# The density and elastic constant C44 of crystals that contain strontium

The table below holds 13 crystals that contain strontium. Its columns give the density and elastic constant C44. The values come from calculations with rigid-ion Morse in LAMMPS 22 Jul 2025.

| crystal | density (g/cm³) | C44 (GPa) |
|---|---|---|
| Sr4Al6O13 (I-43m) | 3.2 | 20 |
| SrO (NiAs type) | 5.0 | 38 |
| Sr6GeO8 (Fm-3m) | 4.7 | 39 |
| SrCaO2 (P-6m2) | 4.3 | 43 |
| SrCaO2 (P-3m1) | 4.3 | 44 |
| Sr3Al2O6 (I4/mmm) | 4.8 | 51 |
| Sr2SiO4 (I4/mmm) | 5.1 | 52 |
| SrTiFe2O6 (R3) | 5.0 | 69 |
| BaSrZr2O6 (I-42m) | 5.8 | 78 |
| SrCaTiSnO6 (P4mm) | 5.2 | 98 |
| Sr2TiSnO6 (P4/mmm) | 5.7 | 104 |
| Sr2TiSnO6 (Fm-3m) | 5.7 | 105 |
| BaSrTiSnO6 (F-43m) | 6.2 | 109 |

The density is highest for BaSrTiSnO6 (6.2 g/cm³). It is lowest for Sr4Al6O13 (3.2 g/cm³). Crystals with a higher density mostly have a higher elastic constant C44 as well. This is a tendency, not a strict rule. An exception appears with SrO and SrCaO2 (P-3m1). Of the two, SrO has the higher density: 5.0 g/cm³ versus 4.3 g/cm³. Its elastic constant C44, however, is lower: 38 GPa versus 44 GPa. For Sr2SiO4 and SrCaTiSnO6, the density nearly matches, at 5.1 g/cm³ and 5.2 g/cm³. The elastic constant C44 clearly does not, at 52 GPa and 98 GPa.